Using GPAW 26.7.0 with PBEsol+SOC, we calculated the band gaps of 13 crystals of two elements. The results are tabulated here. Before the present calculations, each structure was relaxed with PBEsol. No calculation enters the mean atomic mass, which is fixed by the formula.

\begin{tabular}{lrrr}
\hline
crystal & structure & band gap (eV) & mean atomic mass (u) \\
\hline
CaF2 & fluorite & 7.2 & 26.0 \\
Pt3Sn & Cu3Au type & 0.0 & 176.0 \\
MgTe & zinc blende & 2.0 & 76.0 \\
TaB2 & P6/mmm & 0.0 & 67.5 \\
ZrO2 & fluorite & 3.3 & 41.1 \\
CaBr2 & Pnnm & 4.3 & 66.6 \\
BaF2 & fluorite & 6.7 & 58.4 \\
MgF2 & fluorite & 6.2 & 20.8 \\
AlSb & zinc blende & 0.9 & 74.4 \\
SrF2 & fluorite & 6.9 & 41.9 \\
AgW & CsCl type & 0.0 & 145.9 \\
SrRh2 & cubic Laves & 0.0 & 97.8 \\
AuPd2 & Immm & 0.0 & 136.6 \\
\hline
\end{tabular}

- The data show a tendency for band gap to be smaller where mean atomic mass is higher.
- This does not hold for MgTe and TaB2: MgTe has the higher mean atomic mass (76.0 u against 67.5 u), but its band gap is larger (2.0 eV against 0.0 eV).
- A further exception is BaF2: its mean atomic mass of 58.4 u is higher than the 41.1 u of ZrO2, yet its band gap of 6.7 eV is larger than that of ZrO2 (3.3 eV).
- Nearly the same mean atomic mass (41.1 u, 41.9 u) does not imply similar band gap, as ZrO2 (3.3 eV) and SrF2 (6.9 eV) show.
- The 4 crystals that contain fluorine have a mean band gap of 6.8 eV, the others 1.2 eV.
- No monotonic trend in band gap appears in MgF2 6.2 eV, CaF2 7.2 eV, SrF2 6.9 eV, BaF2 6.7 eV.